### Crystals that contain silver compared by net spin moment per atom, mean nearest-neighbour distance and density

For 10 crystals that contain silver we have calculated the net spin moment per atom, mean nearest-neighbour distance and density with PBEsol, using the unnamed plane-wave code, and the results are collected in the following table. Calculations of this type leave open whether all the crystals listed can be made, and some of them have so far existed only on paper.

| crystal | structure | net moment per atom (μB) | mean nearest-neighbour distance (Å) | density (g/cm³) |
|---|---|---|---|---|
| Sm2AgAuSb4 | P-4m2 | 1.4 | 3.00 | 9.38 |
| Ag4Ru | I4/m | 0.0 | 2.81 | 11.03 |
| GaFe2AgTe4 | Fmm2 | 0.8 | 2.59 | 6.01 |
| MnCuAgSiTe4 | I-4 | 0.6 | 2.58 | 5.73 |
| NiCu4Ag3 | Cm | 0.0 | 2.55 | 9.89 |
| Co2CuAg | Cm | 0.8 | 2.46 | 9.74 |
| FeAg2GeSe4 | Pmn2_1 | 0.5 | 2.43 | 5.76 |
| NbAl2Co8Ag | P3m1 | 0.6 | 2.42 | 8.40 |
| Co9CuAg2 | Pm | 1.2 | 2.42 | 9.69 |
| Mn2FeAgO6 | R3 | 0.1 | 1.90 | 6.05 |

Setting the net spin moment per atom beside the density, we see no recognizable trend in the values of this table.